Minimum direct gap and effective hole mass of sheets that contain sulfur

The data set covers 9 sheets that contain sulfur. For each of them the table gives the minimum direct gap and effective hole mass, calculated with LDA in VASP 6.6.1. I took the crystal structures as relaxed with PBE+D3(BJ) and did not relax them again.

```
crystal        form  minimum direct gap (eV)  hole mass (mₑ)
GaS        3 layers                    1.756            5.37
W3Se2S4    2 layers                    1.499            0.97
W2SeS3     3 layers                    1.248            0.78
Zr2PtSnS8  2 layers                    1.033            1.45
WMoSe3S    3 layers                    0.957            1.02
GaInSeS    3 layers                    0.869            2.04
As4Se3S3   2 layers                    0.833            0.39
ZrSnSe3S   2 layers                    0.768            0.28
HfPtSe3S   2 layers                    0.517            0.53
```

Of all the crystals here, GaS has the largest effective hole mass (5.37 mₑ) and ZrSnSe3S the smallest effective hole mass (0.28 mₑ). On the whole, a larger effective hole mass goes with a larger minimum direct gap in this table. This does not hold for GaInSeS and W3Se2S4: GaInSeS has the larger effective hole mass of the two, 2.04 mₑ against 0.97 mₑ, and still the smaller minimum direct gap, 0.869 eV against 1.499 eV. WMoSe3S is a further exception when compared with W2SeS3. Its effective hole mass of 1.02 mₑ is larger than the 0.78 mₑ of W2SeS3, and still its minimum direct gap of 0.957 eV is smaller than the 1.248 eV of W2SeS3.